Calculated Young's modulus, Poisson's ratio, minimum direct gap and bulk modulus of crystals of space group Cm

The calculations used PBEsol as implemented in VASP. They were carried out for 6 crystals of space group Cm. The table gives the resulting Young's modulus, Poisson's ratio, minimum direct gap and bulk modulus.

```
crystal      Young's modulus (GPa)  Poisson's ratio  minimum direct gap (eV)  bulk modulus (GPa)
Al4Sb3As                     78.25             0.27                    0.759                  57
MgCd2Te2Se                   37.16             0.36                    0.990                  43
Mg2ZnCdTe4                   37.16             0.35                    1.379                  40
MgCd3Te4                     34.70             0.36                    1.029                  40
MgCdTe2                      32.97             0.36                    1.409                  39
Na2MgSnSe3S                  16.32             0.41                    1.130                  31
```

MgCdTe2 has the largest minimum direct gap of the table, 1.409 eV. Al4Sb3As has the smallest, 0.759 eV. The table shows a tendency. A larger minimum direct gap usually comes with a lower bulk modulus. An exception appears with Mg2ZnCdTe4 and Na2MgSnSe3S. With 1.379 eV, Mg2ZnCdTe4 has the larger minimum direct gap, while Na2MgSnSe3S has 1.130 eV. The bulk modulus of Mg2ZnCdTe4, 40 GPa, is higher than the 31 GPa of Na2MgSnSe3S.